What follows is a table of heat capacity at 300 K and basal-plane lattice thermal conductivity at 300 K for 7 crystals that contain zinc, computed with UPET 0.3.1 at the PET-OMAD-S level.

```
crystal	structure	isobaric heat capacity at 300 K (J/(K·mol of atoms))	basal-plane lattice thermal conductivity at 300 K (W/(m K))
HgZnTe2	P-4m2	24.4	1.81
MgZnTe2	P-4m2	23.9	11.42
CdZnS2	P-4m2	22.9	16.33
Sr2ZnN2	I4/mmm	22.1	4.55
ZnBeSe2	P-4m2	22.0	25.91
SrZn2N2	P-3m1	21.7	8.49
ZnCO3	R-3c	16.0	4.55
```

There is no evident connection between the heat capacity at 300 K and the basal-plane lattice thermal conductivity at 300 K of the crystals listed here. A close match in heat capacity at 300 K does not imply a close match in basal-plane lattice thermal conductivity at 300 K, as the comparison of Sr2ZnN2 and ZnBeSe2 shows: their heat capacities at 300 K are 22.1 J/(K·mol of atoms) and 22.0 J/(K·mol of atoms), their basal-plane lattice thermal conductivities at 300 K 4.55 W/(m K) and 25.91 W/(m K). The heat capacity at 300 K is highest for HgZnTe2, with 24.4 J/(K·mol of atoms), and lowest for ZnCO3, with 16.0 J/(K·mol of atoms).